### Computed volume per atom and density of crystals of space group R3 that contain antimony

The values in the table were obtained from PBEsol calculations in GPAW 26.7.0 and cover the volume per atom and density of 12 crystals of space group R3 that contain antimony.

| crystal | volume per atom (Å³) | density (g/cm³) |
|---|---|---|
| Ti3Nb3SnSb | 17.59 | 7.8 |
| TiZnSb2S6 | 21.07 | 4.3 |
| Pt4SbAs7 | 18.46 | 10.7 |
| Pt4Pb7Sb | 24.88 | 13.1 |
| Na2BiSbO6 | 12.41 | 6.3 |
| Zr3Nb3SnSb | 19.59 | 8.4 |
| Pt4Bi7Sb | 24.89 | 13.2 |
| Fe2BiSbO6 | 11.67 | 7.7 |
| MgTiSb2S6 | 21.53 | 3.9 |
| Hf3Nb3SnSb | 19.41 | 11.3 |
| CaTiSb2S6 | 22.90 | 3.8 |
| TiCdSb2S6 | 22.13 | 4.5 |

Within this set, knowing the density of a crystal said little about its volume per atom. Densities followed from a simple relation. The mean atomic mass in u was divided by the volume per atom in Å³, and the result was multiplied by 1.6605 to express it in g/cm³.